This table covers 10 oxygen vacancies. For each crystal it gives outward shift of the neighbours and maximum shift of a host atom. The values come from SevenNet-0 calculations run in SevenNet 0.13.0.

| crystal | crystal structure | defect | mean outward shift of neighbours (Å) | max. shift of a host atom (Å) |
|---|---|---|---|---|
| HfO2 | P4_2/nmc | O vacancy, +2.25% biaxial strain in the (001) plane, cell of 23 atoms | 0.0 | 0.12 |
| MgZnO2 | R-3m | O vacancy, cell of 51 atoms | -0.1 | 0.30 |
| CsP2H5O8 | P-1 | O vacancy (site 7 of 8), cell of 31 atoms | -1.0 | 1.04 |
| MgAlInO4 | R3m | O vacancy (next to 3 In and 1 Mg), cell of 27 atoms | 0.0 | 0.17 |
| AlGa2InO6 | Cm | O vacancy (site 1 of 6), cell of 29 atoms | -0.2 | 0.72 |
| BaZrO3 | P4/mmm | O vacancy (site 1 of 2), +1.5% biaxial strain in the (001) plane, cell of 29 atoms | 0.1 | 0.14 |
| SiO2 | Pna2_1 | O vacancy (site 1 of 2), cell of 23 atoms | -0.3 | 0.71 |
| TiGeO4 | Cmmm | O vacancy (next to 1 Ge and 2 Ti), cell of 23 atoms | -0.1 | 0.71 |
| ScAl3O6 | Cm | O vacancy (next to 2 Al and 1 Sc), cell of 29 atoms | -0.1 | 0.55 |
| AlGaO3 | Cm | O vacancy (next to 3 Al), cell of 29 atoms | 0.0 | 0.26 |

Of all crystals in the table, the O vacancy in CsP2H5O8 has the largest maximum shift of a host atom, with 1.04 Å. The O vacancy in HfO2 has the smallest, with 0.12 Å. Crystals with a larger outward shift of the neighbours mostly have a smaller maximum shift of a host atom. Compare the O vacancy in AlGa2InO6 with the O vacancy in SiO2. The outward shift of the neighbours is -0.2 Å for the O vacancy in AlGa2InO6 and -0.3 Å for the O vacancy in SiO2, so it is larger for the O vacancy in AlGa2InO6. The maximum shift of a host atom is 0.72 Å for the O vacancy in AlGa2InO6 and 0.71 Å for the O vacancy in SiO2, which is larger for the O vacancy in AlGa2InO6.